Here we compare effective hole mass, minimum direct gap and effective electron mass for 11 crystals that contain gallium. The values come from calculations with LDA, run in VASP. Structure relaxation was done separately, with r2SCAN. Mean atomic mass needs no calculation. The formula alone gives it.

```
crystal     structure  hole mass (mₑ)  mean atomic mass (u)  minimum direct gap (eV)  electron mass (mₑ)
Al4GaInAs6       C222           0.169                 61.83                     1.05                 0.1
AlGaIn4N6          Cm           0.269                 53.34                     0.65                 0.1
Al4GaAsP4         R3m           0.309                 37.65                     1.70                 0.3
Al3Ga2InP6       P3m1           0.352                 43.42                     1.00                 0.1
LiGaSe2         I-42d           0.420                 58.65                     2.00                 0.2
ScGa5N6          P3m1           0.560                 39.80                     2.07                 0.2
Sc3Ga2InN6       P3m1           0.629                 39.43                     1.50                 0.4
Ba3Ga2O6       I4/mmm           1.151                 58.86                     1.44                 0.3
YGaIn2N4           Pm           1.952                 55.54                     0.73                 0.1
Sc2AlGaN4         I-4           2.619                 30.33                     2.75                 1.8
ScGaSiGeO7         P1           2.880                 29.76                     3.89                 0.5
```

- Effective hole mass and effective electron mass tend to move together. Where the effective hole mass is larger, the effective electron mass is mostly larger.
- YGaIn2N4 goes against this. Its effective hole mass is larger than that of Al4GaAsP4, 1.952 mₑ against 0.309 mₑ. Yet its effective electron mass is smaller: 0.1 mₑ against 0.3 mₑ.
- The largest effective hole mass belongs to ScGaSiGeO7 (2.880 mₑ). The smallest effective hole mass belongs to Al4GaInAs6 (0.169 mₑ).
- Of the crystals listed, 4 contain scandium. On average their effective hole mass is 1.672 mₑ, against 0.660 mₑ for the rest.